**Comparison of mean nearest-neighbour distance, density and formation energy across crystals that contain antimony**

Each row gives the calculated mean nearest-neighbour distance, density and formation energy for one of 17 crystals that contain antimony. The calculations used rev-vdW-DF2, run in VASP.

```
crystal      structure  mean nearest-neighbour distance (Å)  density (g/cm³)  formation energy (eV/atom)
WSbBr            P-6m2                                2.751              9.6                        0.28
Bi3SbTe4Se2         Pm                                3.042              7.3                       -0.27
PbSb2Te4          R-3m                                3.109              6.9                       -0.20
GeBi2Sb2Se7       P3m1                                2.858              6.6                       -0.31
GeSb2Te4           R3m                                2.993              6.3                       -0.11
Ge2Sb2Te5        P-3m1                                3.002              6.3                       -0.11
GeSb2Te4         I-4m2                                3.008              6.2                        0.00
Sb2TeSe2           R3m                                2.932              6.1                       -0.23
BSbAs2           P-3m1                                2.321              6.0                        0.26
Ge2Sb2Te4S         R3m                                2.887              5.9                       -0.12
Sb2AsO2           C2/m                                2.128              5.8                       -0.84
BiSbS4              Cm                                2.420              5.4                       -0.38
GaInSbBr          P3m1                                2.794              5.0                       -0.21
AlGaSbAs          Pmm2                                2.546              4.6                       -0.24
CrSb2F12           P-1                                1.939              4.3                       -2.32
B4SbN3           P-6m2                                1.735              3.4                        1.17
B5SbN6              Cm                                1.507              3.2                       -0.96
```

Crystals with a higher density tend to have a larger mean nearest-neighbour distance as well. The trend does not hold for WSbBr against GeSb2Te4 (I-4m2). Although WSbBr has a higher density, 9.6 g/cm³ compared with 6.2 g/cm³, its mean nearest-neighbour distance of 2.751 Å is smaller than the 3.008 Å of GeSb2Te4 (I-4m2). The density hardly separates Ge2Sb2Te4S (5.9 g/cm³) from Sb2AsO2 (5.8 g/cm³). Their mean nearest-neighbour distances, 2.887 Å and 2.128 Å, differ distinctly.